## Computed density and volume per atom for crystals of the WC type

For 15 crystals of the WC type, the density and volume per atom were calculated with PBE using the unnamed plane-wave code and are given below. The mean atomic mass is derived from the composition and does not depend on the calculations.

```
crystal  density (g/cm³)  mean atomic mass (u)  volume per atom (Å³)
BAs                 2.80                  42.9                  25.4
CaZr                3.85                  65.7                  28.3
AlSn                4.77                  72.8                  25.4
CsAs                4.93                 103.9                  35.0
GeN                 5.04                  43.3                  14.3
ZrH                 6.16                  46.1                  12.4
GaN                 6.73                  41.9                  10.3
LuSc                6.80                 110.0                  26.9
PbS                 7.24                 119.6                  27.4
NbSb                8.35                 107.3                  21.4
MoGe                8.71                  84.3                  16.1
TaF                11.86                 100.0                  14.0
PtGe               12.75                 133.9                  17.4
TaH                14.05                  91.0                  10.7
HfW                15.92                 181.2                  18.9
```

HfW shows the highest density in the table, 15.92 g/cm³, while BAs shows the lowest, 2.80 g/cm³. In general, the mean atomic mass is higher where the density is higher. TaH and PbS run against this tendency. The density is 14.05 g/cm³ for TaH and 7.24 g/cm³ for PbS, but the mean atomic mass of TaH, 91.0 u, is lower than that of PbS, 119.6 u. Because its volume per atom of 27.4 Å³ exceeds the 10.7 Å³ of TaH, PbS has the lower density, although its atoms are heavier on average. Although the density of GaN (6.73 g/cm³) is close to that of LuSc (6.80 g/cm³), their mean atomic mass differs clearly: 41.9 u against 110.0 u.